## Volume per atom and net spin moment per atom of crystals that contain vanadium

For 10 crystals that contain vanadium, the volume per atom and net spin moment per atom were calculated with r2SCAN using VASP 6.6.1, and the results are collected below. The mean atomic mass needs no calculation, since the formula alone fixes it.

```
crystal            volume per atom (Å³)  net moment per atom (μB)  mean atomic mass (u)
V2MnRuO6 (R3)                    10.144                     0.700                 35.39
ZrNbV2N4 (P4/mmm)                10.509                     0.500                 42.76
HfVMo2O8 (C222)                  12.642                     0.416                 45.78
VPtSi (Pnma)                     14.102                     0.353                 91.37
VCu8 (I4/mmm)                    11.963                     0.314                 62.15
VInAsN (P3m1)                    18.294                     0.293                 63.67
HfV3O8 (C2/m)                    10.431                     0.250                 38.28
Y3VO6 (P-62m)                    16.950                     0.200                 41.37
HfVO4 (P2_12_12)                 10.957                     0.167                 48.90
Ti3VO8 (Immm)                    10.293                     0.083                 26.88
```

The volume per atom ranges from 10.144 Å³ for V2MnRuO6 up to 18.294 Å³ for VInAsN. In general, where the mean atomic mass is higher, the volume per atom is larger too, with some exceptions. It does not hold for VCu8 and Y3VO6. Here the crystal with the higher mean atomic mass, VCu8 (62.15 u against 41.37 u), is also the one whose volume per atom is smaller (11.963 Å³ against 16.950 Å³).